The table below gives calculated values of the maximum gap near the Fermi level and distance to the site's neighbours for 12 point defects in crystals that contain silicon. All calculations used r2SCAN+rVV10 as implemented in the unnamed code.

```json
[
  {"crystal": "Mg2Si", "crystal structure": "antifluorite", "defect": "Ag-doped, cell of 48 atoms", "max. gap near the Fermi level (eV)": 0.44, "mean distance to neighbours (Å)": 2.762},
  {"crystal": "Ag2HgSiSe2S2", "crystal structure": "C2", "defect": "Br-doped, cell of 32 atoms", "max. gap near the Fermi level (eV)": 0.53, "mean distance to neighbours (Å)": 2.314},
  {"crystal": "CdCuAgSiTe4", "crystal structure": "I-4", "defect": "20% Pb", "max. gap near the Fermi level (eV)": 0.59, "mean distance to neighbours (Å)": 3.077},
  {"crystal": "VCoSi", "crystal structure": "half-Heusler", "defect": "25% Pd", "max. gap near the Fermi level (eV)": 0.69, "mean distance to neighbours (Å)": 2.446},
  {"crystal": "CdSiP2", "crystal structure": "I-42d", "defect": "Fe-doped, cell of 40 atoms", "max. gap near the Fermi level (eV)": 0.75, "mean distance to neighbours (Å)": 2.390},
  {"crystal": "SiC", "crystal structure": "P6_3mc", "defect": "4.17% Mo", "max. gap near the Fermi level (eV)": 0.86, "mean distance to neighbours (Å)": 2.024},
  {"crystal": "TiSiC2", "crystal structure": "R3m", "defect": "Zr-doped, −1% biaxial strain in the (0001) plane, cell of 64 atoms", "max. gap near the Fermi level (eV)": 1.45, "mean distance to neighbours (Å)": 2.126},
  {"crystal": "Cu2SiS3", "crystal structure": "Cmc2_1", "defect": "Se-doped, cell of 36 atoms", "max. gap near the Fermi level (eV)": 1.48, "mean distance to neighbours (Å)": 2.353},
  {"crystal": "In2Si2O7", "crystal structure": "C2/m", "defect": "Ag-doped, cell of 33 atoms", "max. gap near the Fermi level (eV)": 2.25, "mean distance to neighbours (Å)": 2.189},
  {"crystal": "SiS2", "crystal structure": "Ibam", "defect": "Ge-doped, cell of 48 atoms", "max. gap near the Fermi level (eV)": 2.83, "mean distance to neighbours (Å)": 2.216},
  {"crystal": "Si3N4", "crystal structure": "P6_3/m", "defect": "Au-doped, cell of 42 atoms", "max. gap near the Fermi level (eV)": 3.21, "mean distance to neighbours (Å)": 2.043},
  {"crystal": "SiN2", "crystal structure": "Pa-3", "defect": "Ni-doped, cell of 48 atoms", "max. gap near the Fermi level (eV)": 3.49, "mean distance to neighbours (Å)": 1.921}
]
```

Of all entries, Ni-doped SiN2 has the largest maximum gap near the Fermi level (3.49 eV) and Ag-doped Mg2Si the smallest (0.44 eV). A larger maximum gap near the Fermi level mostly goes together with a smaller distance to the site's neighbours. Exceptions do occur. Ge-doped SiS2 has a larger maximum gap near the Fermi level than SiC with 4.17% Mo (2.83 eV against 0.86 eV), yet its distance to the site's neighbours is larger (2.216 Å against 2.024 Å). Likewise, VCoSi with 25% Pd shows a larger maximum gap near the Fermi level than Br-doped Ag2HgSiSe2S2 (0.69 eV and 0.53 eV, respectively) but a distance to the site's neighbours that is larger (2.446 Å against 2.314 Å).